Zirconium-doped crystals that contain oxygen: distance to the site's neighbours and gap between filled and empty levels

This entry covers 11 zirconium-doped crystals that contain oxygen. Their distance to the site's neighbours and gap between filled and empty levels come from r2SCAN calculations run in VASP.

```
crystal     crystal structure                             defect  mean distance to neighbours (Å)  gap between filled and empty levels (eV)
La2O3                   P-3m1         Zr-doped, cell of 30 atoms                           2.2712                                      0.00
ScTaSiGeO8              I-4m2         Zr-doped, cell of 48 atoms                           2.2176                                      0.00
KNbO3                     R3m         Zr-doped, cell of 35 atoms                           2.0521                                      0.00
ScTaO4                   P2/c         Zr-doped, cell of 24 atoms                           2.1219                                      0.00
ScBiO3                    R3c         Zr-doped, cell of 30 atoms                           2.1134                                      0.00
YAlO3                     R32         Zr-doped, cell of 40 atoms                           2.1779                                      1.22
BaSr2Ti3O9              P-3m1         Zr-doped, cell of 30 atoms                           2.0698                                      2.35
Ba2HfTiO6               Fm-3m         Zr-doped, cell of 40 atoms                           2.1031                                      2.86
TiGeO4                 I4_1/a         Zr-doped, cell of 24 atoms                           2.1869                                      3.04
Hf2GeSnO6                   –  Zr-doped, sheet, cell of 30 atoms                           2.0991                                      3.44
HfO2                   P2_1/c         Zr-doped, cell of 24 atoms                           2.1559                                      4.48
```

Knowing the distance to the site's neighbours of a crystal in this table tells you little about its gap between filled and empty levels. The 3 crystals that contain hafnium have a mean gap between filled and empty levels of 3.59 eV, the others one of 0.83 eV.